Using SIESTA 5.4.2 with PBE, the volume per atom, formation energy and density were calculated for 13 crystals that contain phosphorus. The table shows the results.

```
crystal    structure  volume per atom (Å³)  formation energy (eV/atom)  density (g/cm³)
Ta2NbCrP4       Pmm2                 15.20                      −0.798            8.615
Al4AsP2N          Pm                 18.62                      −0.602            2.885
InCd2PO2      I4/mmm                 18.24                      −0.533            6.110
Al3In3PN5       P3m1                 14.73                      −0.509            4.944
Ga8AsP7           Cm                 21.56                      −0.414            4.088
CuPO2           P4mm                 10.71                      −0.396            4.903
AlInAsP         Pmm2                 25.24                      −0.396            4.075
MgVPBr        P4/mmm                 19.53                      −0.386            3.955
In4As3P         Pmm2                 29.12                      −0.239            5.097
AlTlAsP         Pmm2                 26.06                      −0.165            5.372
CdP2        P4_32_12                 24.09                      −0.143            4.006
CdP2            Pa-3                 21.88                       0.171            4.411
Hg6As3P         R-3m                 26.91                       0.226            9.003
```

In most cases, a crystal with a larger volume per atom also has a higher formation energy. Against this tendency, Al4AsP2N has a larger volume per atom than CuPO2 (18.62 Å³ against 10.71 Å³) and still a lower formation energy (−0.602 eV/atom against −0.396 eV/atom). The volume per atom ranges from 10.71 Å³ for CuPO2 to 29.12 Å³ for In4As3P. Although Ga8AsP7 and CdP2 (Pa-3) match closely in volume per atom, at 21.56 Å³ and 21.88 Å³, their formation energy is clearly different, −0.414 eV/atom against 0.171 eV/atom.